For 6 crystals that contain antimony, the density and mean nearest-neighbour distance were computed with UPET using PET-OMat-S. The values are collected in the table below. Only the mean atomic mass is independent of the calculations. It is obtained from the formula of each crystal.

<table>
<tr><th>crystal</th><th>structure</th><th>mean atomic mass (u)</th><th>density (g/cm³)</th><th>mean nearest-neighbour distance (Å)</th></tr>
<tr><td>B4Sb2PN</td><td>R3m</td><td>41.47</td><td>5.02</td><td>1.94</td></tr>
<tr><td>B5SbAs4</td><td>R3m</td><td>47.55</td><td>5.31</td><td>2.10</td></tr>
<tr><td>Ta2NbSbO10</td><td>Cm</td><td>52.61</td><td>6.15</td><td>1.94</td></tr>
<tr><td>MnPdBiSb</td><td>P3m1</td><td>123.02</td><td>9.23</td><td>2.75</td></tr>
<tr><td>Au3Pd2Si3Sb2</td><td>P2/m</td><td>113.15</td><td>9.88</td><td>2.61</td></tr>
<tr><td>AlWSb</td><td>I4mm</td><td>110.86</td><td>10.57</td><td>2.79</td></tr>
</table>

The table shows a general tendency for the mean nearest-neighbour distance to rise with the density, even if individual crystals depart from it. The tendency is not without exceptions. Thus Ta2NbSbO10 has a higher density than B5SbAs4 (6.15 g/cm³ against 5.31 g/cm³), yet its mean nearest-neighbour distance is smaller: 1.94 Å compared with 2.10 Å.